Please find below the density of states near the Fermi level and maximum atomic spin moment of 7 crystals of space group Fm-3m that contain oxygen, which I calculated with PBEsol in FLEUR. Before these calculations, the structures were relaxed with PBE.

```json
[
  {"crystal": "Ba2TiRuO6", "DOS within 0.2 eV of the Fermi level (states/eV per atom)": 0.27, "max. spin moment of an atom (μB)": 1.220},
  {"crystal": "Ba2RuSnO6", "DOS within 0.2 eV of the Fermi level (states/eV per atom)": 0.47, "max. spin moment of an atom (μB)": 1.334},
  {"crystal": "Sr2MnCoO6", "DOS within 0.2 eV of the Fermi level (states/eV per atom)": 0.72, "max. spin moment of an atom (μB)": 2.611},
  {"crystal": "Ba2CoMoO6", "DOS within 0.2 eV of the Fermi level (states/eV per atom)": 0.46, "max. spin moment of an atom (μB)": 2.635},
  {"crystal": "Y2MnFeO6", "DOS within 0.2 eV of the Fermi level (states/eV per atom)": 0.27, "max. spin moment of an atom (μB)": 3.346},
  {"crystal": "La2MnFeO6", "DOS within 0.2 eV of the Fermi level (states/eV per atom)": 0.25, "max. spin moment of an atom (μB)": 3.366},
  {"crystal": "Ba2FeMoO6", "DOS within 0.2 eV of the Fermi level (states/eV per atom)": 0.20, "max. spin moment of an atom (μB)": 3.730}
]
```

Crystals with a higher density of states near the Fermi level tend, on the whole, to have a smaller maximum atomic spin moment. This does not hold for Sr2MnCoO6 and Ba2TiRuO6. The density of states near the Fermi level of Sr2MnCoO6 is higher, at 0.72 states/eV per atom against 0.27 states/eV per atom, but its maximum atomic spin moment is larger, at 2.611 μB against 1.220 μB. The largest maximum atomic spin moment belongs to Ba2FeMoO6 (3.730 μB), and the smallest maximum atomic spin moment to Ba2TiRuO6 (1.220 μB). Taking separately the 3 crystals that contain iron, I find a mean maximum atomic spin moment of 3.481 μB, compared with 1.950 μB for the other crystals.